**Crystals of space group C2/m: mean nearest-neighbour distance and density**

The table lists mean nearest-neighbour distance and density for 14 crystals of space group C2/m, calculated with MACE-MPA-0 in MACE.

| crystal | mean nearest-neighbour distance (Å) | density (g/cm³) |
|---|---|---|
| Ti2Ta3C5 | 2.1930 | 10.767 |
| AlGa2Au3O6 | 2.0062 | 9.640 |
| AlGa | 2.8629 | 4.650 |
| Y6GaInN8 | 2.3681 | 6.183 |
| Ge2Sn | 2.5407 | 5.407 |
| Y2Sc3AlN6 | 2.2192 | 4.839 |
| TiAl5 | 2.7871 | 3.154 |
| Sc3GaN4 | 2.2055 | 4.899 |
| Sr2TaAlO6 | 2.1053 | 6.551 |
| WMo5N6 | 2.1675 | 10.410 |
| CrMoSi4 | 2.5448 | 5.580 |
| Hf2TaC3 | 2.2684 | 13.218 |
| MgZn2 | 2.7575 | 5.095 |
| ZrHf2SnO8 | 2.1981 | 8.650 |

Of all entries, AlGa has the largest mean nearest-neighbour distance (2.8629 Å) and AlGa2Au3O6 the smallest (2.0062 Å). The mean nearest-neighbour distance is mostly smaller where the density is higher. Hf2TaC3 and Sr2TaAlO6 break the pattern. The density of Hf2TaC3 is higher (13.218 g/cm³ against 6.551 g/cm³), but its mean nearest-neighbour distance is larger (2.2684 Å against 2.1053 Å).